Crystals of two elements, calculated volume per atom and electron–phonon coupling constant

For 8 crystals of two elements, volume per atom and electron–phonon coupling constant were calculated with PBEsol using ABINIT. The results are tabulated below.

```
crystal     structure  volume per atom (Å³)  electron–phonon coupling λ
In2Pt    antifluorite                21.631                       0.309
Mg2Zn    antifluorite                21.750                       0.301
Ta2C        CdI2 type                13.614                       0.175
SnSb             I4mm                29.317                       0.523
ZrB2           P6/mmm                10.092                       0.117
LiMg           P4/mmm                19.901                       0.321
YAl2      cubic Laves                19.809                       0.400
CuSn2        fluorite                21.778                       0.430
```

Where the volume per atom is larger, the electron–phonon coupling constant is mostly larger as well. One exception is Mg2Zn compared with YAl2: its volume per atom is larger (21.750 Å³ against 19.809 Å³), but its electron–phonon coupling constant is smaller (0.301 against 0.400). Of the crystals listed, SnSb has the largest volume per atom (29.317 Å³) and ZrB2 the smallest volume per atom (10.092 Å³).